The following table holds ionisation energy, electron affinity and band gap of 14 films with (100) faces, as computed with PBE in GPAW. The structures come from an earlier relaxation with PBEsol, a different method from the one used here.

| crystal | crystal structure | film | ionisation energy (eV) | electron affinity (eV) | band gap (eV) |
|---|---|---|---|---|---|
| HfO2(100) | – | 10 Å, O at the surface | 7.174 | 3.1 | 4.05 |
| LiZnPS4(100) | I-4 | 5.7 Å | 6.100 | 3.4 | 2.74 |
| GaAlN2(100) | Pmn2_1 | 9.4 Å | 5.872 | 3.4 | 2.49 |
| SiGeO4(100) | P2_1 | 4.4 Å | 8.046 | 3.7 | 4.38 |
| GaIn2P3(100) | I-4m2 | 8.1 Å | 5.131 | 3.9 | 1.23 |
| ZrTiO4(100) | I-4m2 | 7.8 Å | 6.833 | 3.9 | 2.91 |
| Hg3SeS2(100) | I-4m2 | 4.2 Å | 5.297 | 4.0 | 1.30 |
| AlPO4(100) | I-4 | 10.1 Å | 8.047 | 4.1 | 3.91 |
| IrSbTe(100) | Pca2_1 | 6.4 Å | 4.807 | 4.4 | 0.45 |
| Al3SbAs2(100) | Imm2 | 10.3 Å | 5.147 | 4.5 | 0.66 |
| Al4GaP5(100) | I-4 | 17.3 Å | 5.561 | 4.7 | 0.90 |
| Hf3Se2O4(100) | – | 8 Å, Se at the surface | 5.654 | 4.8 | 0.87 |
| Ti4SeO7(100) | – | 12 Å, Se at the surface | 6.471 | 5.3 | 1.18 |
| TiSiO4(100) | Cmmm | 15.6 Å | 7.497 | 6.5 | 1.00 |

The band gap is largest for SiGeO4(100) (4.38 eV) and smallest for IrSbTe(100) (0.45 eV). The table shows the ionisation energy mostly following the band gap: larger band gap, higher ionisation energy. Compare LiZnPS4(100) with TiSiO4(100): the band gap of LiZnPS4(100) is larger (2.74 eV against 1.00 eV), and still its ionisation energy is lower, at 6.100 eV against 7.497 eV.